### Table of lattice parameter a, band gap and density: crystals of space group R3m that contain fluorine

For 15 crystals of space group R3m that contain fluorine, the lattice parameter a, band gap and density below were computed with PBE+D3(BJ) using VASP.

| crystal | a (Å) | band gap (eV) | density (g/cm³) |
|---|---|---|---|
| H6CNF | 4.39 | 6.17 | 1.1 |
| LiInH2F2 | 3.90 | 2.11 | 4.0 |
| LiAsNF | 2.99 | 1.46 | 3.9 |
| LiYI2F2 | 4.12 | 1.45 | 4.3 |
| LiBiNF | 3.35 | 1.45 | 7.2 |
| LiSbNF | 3.20 | 1.38 | 4.7 |
| LuCuH2F2 | 3.49 | 1.31 | 5.9 |
| LiPNF | 2.82 | 1.16 | 2.7 |
| LuAgNF | 3.44 | 0.58 | 8.8 |
| NaYI2F2 | 4.14 | 0.56 | 4.4 |
| ScAuH2F2 | 3.30 | 0.00 | 5.8 |
| ErAuH2F2 | 3.46 | 0.00 | 7.6 |
| InCuNF | 3.37 | 0.00 | 6.8 |
| LuAuH2F2 | 3.45 | 0.00 | 7.8 |
| NbSbF | 3.05 | 0.00 | 6.9 |

Of all entries, H6CNF has the largest lattice parameter a, at 4.39 Å, while LiPNF has the smallest, at 2.82 Å. Sorting by lattice parameter a gives no clear order in band gap. For LiPNF 2.82 Å, LiAsNF 2.99 Å, LiSbNF 3.20 Å, LiBiNF 3.35 Å, where only one element changes down its group, the lattice parameter a climbs at each step. Whether every crystal here can be made is not shown by such calculations, and some exist only on paper.